Table of density, net spin moment per atom and Fermi velocity for crystals that contain manganese

For 7 crystals that contain manganese, this entry gives density, net spin moment per atom and Fermi velocity as obtained from PBEsol calculations in Quantum ESPRESSO. Mean atomic masses in the table come directly from the formulas, not from the calculations.

```
crystal	structure	density (g/cm³)	net moment per atom (μB)	mean atomic mass (u)	mean Fermi velocity (×10⁵ m/s)
MnCoNi2	F-43m	8.8	1.50	57.81	1.4
MnNiPd2	Pmm2	10.2	1.16	81.62	2.2
MnFe2Co	Cmmm	8.7	1.83	56.39	2.5
MnFeCo2	Imm2	8.5	2.23	57.16	3.1
Mn2GaRh	P4/mmm	8.7	1.88	70.63	3.1
MnInNi2	Heusler	9.1	1.03	71.79	4.6
MnPtSi	half-Heusler	9.8	1.01	92.70	5.5
```

A larger net spin moment per atom goes, on the whole, with a lower density. MnNiPd2 runs against this tendency: its net spin moment per atom of 1.16 μB is larger than that of MnInNi2 (1.03 μB), yet its density, 10.2 g/cm³, is higher than the 9.1 g/cm³ of MnInNi2.

Split by whether they contain cobalt, the crystals give mean net spin moments per atom of 1.85 μB for the 3 that do and 1.27 μB for the others. The net spin moment per atom ranges from 1.01 μB for MnPtSi to 2.23 μB for MnFeCo2.